### Crystals that contain germanium: minimum direct gaps

The table lists the minimum direct gaps of 7 crystals that contain germanium, as calculated with RPBE in VASP 6.6.1. The calculations were based on structures previously relaxed with PBEsol. Mean atomic masses are taken from the chemical formula and are not results of the calculations.

```
crystal	structure	mean atomic mass (u)	minimum direct gap (eV)
GeO2	P6_222	34.88	3.18
MgGeO3	Cmcm	28.99	2.92
TiSiGeSnO8	Imm2	32.94	2.05
SiGe2SnO8	P-1	35.00	1.93
GeO2	P4_2/mnm	34.88	1.61
Si3Ge2	C2/m	45.90	0.87
Sc2GeTe3Se	Imm2	89.19	0.23
```

GeO2 (P6_222) has the largest minimum direct gap of the table, 3.18 eV, and Sc2GeTe3Se the smallest, 0.23 eV. A tendency is seen for the minimum direct gap to be smaller in crystals whose mean atomic mass is higher. GeO2 (P6_222) does not follow this tendency. Compared with TiSiGeSnO8, it has the higher mean atomic mass (34.88 u against 32.94 u), but the larger minimum direct gap (3.18 eV against 2.05 eV). No statement on whether these crystals can be made is implied by the calculations. Some of them have not been made and exist only on paper.